### Substitution energy and maximum gap near the Fermi level in a set of tin-doped crystals

For 15 tin-doped crystals, the substitution energy and maximum gap near the Fermi level were calculated with PBEsol using GPAW. The results are collected in the following table.

```
crystal     crystal structure                                                                defect  substitution energy (eV)  max. gap near the Fermi level (eV)
AlInCdO4                  R3m  Sn-doped, +1.5% biaxial strain in the (0001) plane, cell of 28 atoms                      0.28                                0.73
LaFeSb2O6                  R3                                            Sn-doped, cell of 30 atoms                      0.41                                0.32
Si7Ge3                    R3m                                            Sn-doped, cell of 30 atoms                      0.41                                0.32
Si6Ge                      Cm                                            Sn-doped, cell of 28 atoms                      0.43                                0.39
Y2InN3                 I4/mmm                                            Sn-doped, cell of 30 atoms                      0.66                                0.71
InAlN2                  I-42d   Sn-doped, +1.2% biaxial strain in the (001) plane, cell of 32 atoms                      0.90                                1.17
Al3SbAs2                 Imm2                                            Sn-doped, cell of 30 atoms                      1.23                                0.45
Ga3AlAs4                 I222   Sn-doped, +0.5% biaxial strain in the (100) plane, cell of 32 atoms                      1.42                                0.45
AlGa2As3                 Imm2  Sn-doped, +0.75% biaxial strain in the (001) plane, cell of 30 atoms                      1.66                                0.60
AlP                  wurtzite                                            Sn-doped, cell of 36 atoms                      1.86                                1.43
BAs               zinc blende                                            Sn-doped, cell of 54 atoms                      2.19                                0.88
Al4As3P                  Amm2                                            Sn-doped, cell of 32 atoms                      2.39                                0.60
AlInS3                    R-3                                            Sn-doped, cell of 30 atoms                      2.43                                0.87
TaCu2AgSe4              P-42m                                            Sn-doped, cell of 32 atoms                      3.46                                1.19
BN                          –                                     Sn-doped, sheet, cell of 32 atoms                      5.62                                3.49
```

The highest substitution energy in the table belongs to Sn-doped BN (5.62 eV), whereas the lowest substitution energy is found for Sn-doped AlInCdO4 (0.28 eV). The maximum gap near the Fermi level and the substitution energy show a broad tendency to go together. Crystals with a larger maximum gap near the Fermi level mostly also have a higher substitution energy.

The trend does not hold for all pairs. The maximum gap near the Fermi level of Sn-doped InAlN2 is larger than that of Sn-doped Al4As3P (1.17 eV against 0.60 eV), but its substitution energy is lower (0.90 eV against 2.39 eV). Although the maximum gap near the Fermi level of Sn-doped InAlN2 (1.17 eV) is close to that of Sn-doped TaCu2AgSe4 (1.19 eV), the two differ clearly in substitution energy, with 0.90 eV against 3.46 eV. The defects are neutral, and their energies are for atoms exchanged with the pure elements.